**Maximum atomic spin moment and Fermi velocity of crystals that contain copper**

For 11 crystals that contain copper, the maximum atomic spin moment and Fermi velocity given below were calculated with LDA, using SIESTA 5.4.2. The structures used here had been relaxed previously with a separate method, PBE.

| crystal | max. spin moment of an atom (μB) | mean Fermi velocity (×10⁵ m/s) |
|---|---|---|
| Al2CoCu (P4/mmm) | 0.000 | 4.3 |
| Ni2CuIr (Pmmm) | 0.000 | 1.9 |
| NiCu (WC type) | 0.135 | 3.2 |
| NiCuIr (P3m1) | 0.453 | 2.7 |
| NiCuIr (Fmm2) | 0.470 | 2.7 |
| AlCoCu2 (R3m) | 0.949 | 3.0 |
| CoCu2Ag (Cmmm) | 1.493 | 3.0 |
| CoCu (P-3m1) | 1.548 | 4.2 |
| CoCu (Cmmm) | 1.556 | 3.0 |
| CoNiCu (P3m1) | 1.557 | 2.9 |
| CoNiCu2 (Cmmm) | 1.565 | 2.3 |

Although their maximum atomic spin moment is almost equal, 1.548 μB for CoCu (P-3m1) and 1.565 μB for CoNiCu2, the two differ clearly in Fermi velocity: 4.2 ×10⁵ m/s against 2.3 ×10⁵ m/s. No clear relation between the maximum atomic spin moment and the Fermi velocity is apparent in the table.